## Calculated formation energy and volume per atom of crystals of three elements

The table lists the formation energy and volume per atom of 12 crystals of three elements, calculated with LDA in GPAW 26.7.0.

| crystal | formation energy (eV/atom) | volume per atom (Å³) |
|---|---|---|
| Hg2PCl (P3m1) | −0.196 | 26.7 |
| Nb8C3N3 (C222) | −1.003 | 11.7 |
| Ta3PbS6 (P6_3/mcm) | −1.232 | 20.6 |
| HfV2W3 (Cmmm) | 0.030 | 15.1 |
| GaInSe2 (P-6m2) | −0.501 | 25.6 |
| K5TeCl3 (P-62m) | −1.512 | 42.3 |
| TiPbO4 (Cmmm) | −2.232 | 11.8 |
| Cu2ClF (P4/mmm) | −0.646 | 12.8 |
| Ni4CuSn5 (P4/m) | 0.039 | 15.7 |
| CaSnO3 (cubic perovskite) | −2.448 | 12.5 |
| Zn3SeS2 (Cc) | −0.827 | 19.4 |
| HfInAu2 (Heusler) | −0.488 | 18.3 |

K5TeCl3 has the largest volume per atom (42.3 Å³) and Nb8C3N3 the smallest volume per atom (11.7 Å³). Compared across the table, volume per atom and formation energy follow no evident pattern. Nb8C3N3 and TiPbO4 nearly match in volume per atom (11.7 Å³, 11.8 Å³) but not in formation energy (−1.003 eV/atom, −2.232 eV/atom).